**Table of density of states near the Fermi level, volume per atom and density for crystals that contain tantalum**

Here we collect 11 crystals that contain tantalum and list their density of states near the Fermi level, volume per atom and density. All values were calculated with rVV10, using the unnamed plane-wave code.

| crystal | DOS within 0.2 eV of the Fermi level (states/eV per atom) | volume per atom (Å³) | density (g/cm³) |
|---|---|---|---|
| TaPtTe4 (P2/m) | 0.664 | 28.629 | 8.57 |
| TaSnTeSe3 (P3m1) | 0.728 | 26.411 | 6.96 |
| TaMoTe3S (P3m1) | 0.678 | 25.115 | 7.62 |
| TaFeTe2Se2 (P-6m2) | 0.625 | 23.701 | 7.59 |
| TaWTeSe3 (P3m1) | 0.497 | 23.359 | 8.64 |
| Ti2TaSe6 (C2/m) | 0.481 | 22.685 | 6.10 |
| TaPtSe2S2 (C2/m) | 0.549 | 22.231 | 7.45 |
| TaPt2S6 (C2/m) | 0.589 | 20.664 | 6.82 |
| TaSi2SnC2 (P3m1) | 0.560 | 14.713 | 7.15 |
| TaNbCN (Pmm2) | 0.550 | 11.490 | 10.83 |
| TaSi2C3 (P3m1) | 0.346 | 11.293 | 6.69 |

Of all the crystals listed, TaSnTeSe3 has the highest density of states near the Fermi level (0.728 states/eV per atom) and TaSi2C3 the lowest (0.346 states/eV per atom). On the whole, density of states near the Fermi level and volume per atom move in the same direction here. Crystals with a higher density of states near the Fermi level mostly show a larger volume per atom. A counterexample is TaPt2S6, which has a higher density of states near the Fermi level than TaWTeSe3 (0.589 states/eV per atom against 0.497 states/eV per atom) and still a volume per atom that is smaller (20.664 Å³ against 23.359 Å³). Among the crystals that contain tellurium, of which there are 5, the density of states near the Fermi level averages 0.638 states/eV per atom. The rest of the table averages 0.512 states/eV per atom. The density of states near the Fermi level hardly differs between TaPtSe2S2 (0.549 states/eV per atom) and TaNbCN (0.550 states/eV per atom). The volume per atom, on the other hand, does: 22.231 Å³ against 11.490 Å³.